The band gap, electron affinity and ionisation energy shown here for 13 films with (100) faces come from LDA calculations run in SIESTA 5.4.2. Before these calculations, all structures were relaxed with r2SCAN.

| crystal | crystal structure | film | band gap (eV) | electron affinity (eV) | ionisation energy (eV) |
|---|---|---|---|---|---|
| SiO2(100) | rutile | 4.2 Å | 4.7 | 4.441 | 9.122 |
| TaAlO4(100) | C2/m | 17.4 Å | 3.6 | 4.187 | 7.779 |
| ZrO2(100) | C2/m | 19.0 Å | 4.2 | 3.037 | 7.188 |
| CaLi2SiO4(100) | I-42m | 5.0 Å | 3.4 | 3.307 | 6.748 |
| KNa2AsO4(100) | I-42m | 8.6 Å | 3.1 | 3.127 | 6.235 |
| Sr2HfSnO6(100) | I4/m | 11.4 Å | 2.6 | 3.509 | 6.144 |
| ZnSiN2(100) | Pna2_1 | 7.9 Å | 2.2 | 3.488 | 5.675 |
| Ga5P4N(100) | Imm2 | 7.4 Å | 1.4 | 4.077 | 5.503 |
| Pb4TeSeS2(100) | C2/m | 7.0 Å | 0.4 | 4.876 | 5.297 |
| Ga3Sb2P(100) | Imm2 | 6.2 Å | 0.2 | 4.823 | 4.979 |
| SiC(100) | C2/m | 10.0 Å | 0.8 | 3.672 | 4.451 |
| IrSnSe(100) | P2_1/c | 11.8 Å | 0.2 | 4.173 | 4.352 |
| Sr4MgZnN4(100) | Cmmm | 8.1 Å | 0.2 | 2.556 | 2.770 |

No clear relation between electron affinity and band gap can be seen in this table. With almost equal electron affinity (4.187 eV for TaAlO4(100), 4.173 eV for IrSnSe(100)), the two still differ clearly in band gap: 3.6 eV and 0.2 eV. With 4.876 eV, Pb4TeSeS2(100) has the largest electron affinity listed, while Sr4MgZnN4(100) has the smallest at 2.556 eV.